Calculated band gaps of crystals that contain germanium

For 9 crystals that contain germanium, the table gives band gaps. The values come from PBE calculations that I run in Quantum ESPRESSO. The geometries are those relaxed with LDA, a separate step with another method. No calculation goes into the mean atomic mass. The formula fixes it.

```
crystal             band gap (eV)  mean atomic mass (u)
Si5GeN8 (Pm)                  4.2                  23.2
Si2GeN4 (Pm)                  3.9                  26.4
YTaGe2O6 (Fm-3m)              1.4                  51.1
SiGe9 (R3m)                   0.3                  68.2
Sc2GeTe2Se2 (Imm2)            0.2                  82.2
Hg2GeSe4 (Ama2)               0.0                 112.8
BaGe2Sn (Cmcm)                0.0                 100.3
Ti4Ge3C (P-43m)               0.0                  52.7
Ni4Si3Ge (Pm)                 0.0                  49.0
```

The crystals that contain silicon (4 of them) have a mean band gap of 2.1 eV, the others one of 0.3 eV. On the whole, the mean atomic mass falls as the band gap rises: where the band gap is larger, the mean atomic mass tends to be lower. SiGe9 and Ni4Si3Ge go against this: SiGe9 has the larger band gap (0.3 eV against 0.0 eV), yet its mean atomic mass is higher, 68.2 u against 49.0 u. I find the same kind of exception when I compare Sc2GeTe2Se2 with Ti4Ge3C. With 0.2 eV against 0.0 eV, Sc2GeTe2Se2 has the larger band gap, and still its mean atomic mass is higher: 82.2 u, where Ti4Ge3C gives 52.7 u.